The table lists 17 films that contain nitrogen. For each crystal it gives the ionisation energy, electron affinity, surface energy and band gap. All values were calculated with r2SCAN in GPAW.

| crystal | crystal structure | film | ionisation energy (eV) | electron affinity (eV) | surface energy (J/m²) | band gap (eV) |
|---|---|---|---|---|---|---|
| KH2N(100) | P4_2/ncm | 7.4 Å | 3.4 | 0.89 | 0.2 | 2.531 |
| CsCSN(100) | Pnma | 4.0 Å | 6.1 | 1.12 | 0.1 | 4.954 |
| H4BrN(110) | P-43m | 5.6 Å | 5.9 | 1.49 | 0.2 | 4.454 |
| Sr4CoCuN4(100) | C2/m | 12.4 Å | 1.9 | 1.70 | 0.7 | 0.187 |
| YScInN3(010) | Imm2 | 9.5 Å | 4.0 | 2.29 | 1.1 | 1.659 |
| AlN(10-10) | P6_3/mmc | 17.2 Å | 4.7 | 2.35 | 2.1 | 2.341 |
| Hf2N2O(101) | I4/mmm | 11.2 Å | 5.2 | 2.43 | 1.2 | 2.753 |
| Si2N2O(110) | Cmc2_1 | 14.2 Å | 6.9 | 2.55 | 2.0 | 4.373 |
| LuScAlN3(010) | Imm2 | 6.8 Å | 3.7 | 2.61 | 1.2 | 1.112 |
| AlB2N3(010) | Cc | 4.0 Å | 6.0 | 2.97 | 2.7 | 3.050 |
| Sc2InN3(10-10) | P-3m1 | 8.4 Å | 3.7 | 3.33 | 3.0 | 0.392 |
| BN(110) | zinc blende | 5.1 Å | 6.7 | 3.55 | 2.9 | 3.174 |
| ScAl5N6(010) | C2/m | 8.8 Å | 4.9 | 3.68 | 3.6 | 1.175 |
| Al3AsPN(11-20) | P3m1 | 7.3 Å | 5.5 | 3.77 | 0.4 | 1.739 |
| InN(110) | zinc blende | 3.5 Å | 5.5 | 4.21 | 1.3 | 1.342 |
| In2AsN(100) | Pmn2_1 | 7.8 Å | 5.3 | 4.30 | 0.4 | 1.027 |
| CdCN2(10-10) | R-3m | 6.1 Å | 5.4 | 4.62 | 0.8 | 0.802 |

Crystals with a higher ionisation energy mostly have a larger band gap as well. This is a tendency, not a strict rule. An exception: CdCN2(10-10) has an ionisation energy of 5.4 eV, above the 3.4 eV of KH2N(100). Its band gap, 0.802 eV, is smaller than the 2.531 eV of KH2N(100). In2AsN(100) and YScInN3(010) likewise go against the tendency. The ionisation energy of In2AsN(100) (5.3 eV) is higher than that of YScInN3(010) (4.0 eV). Even so, the band gap of In2AsN(100) (1.027 eV) is smaller than that of YScInN3(010) (1.659 eV). Si2N2O(110) has the highest ionisation energy in the table, at 6.9 eV. Sr4CoCuN4(100) has the lowest, at 1.9 eV.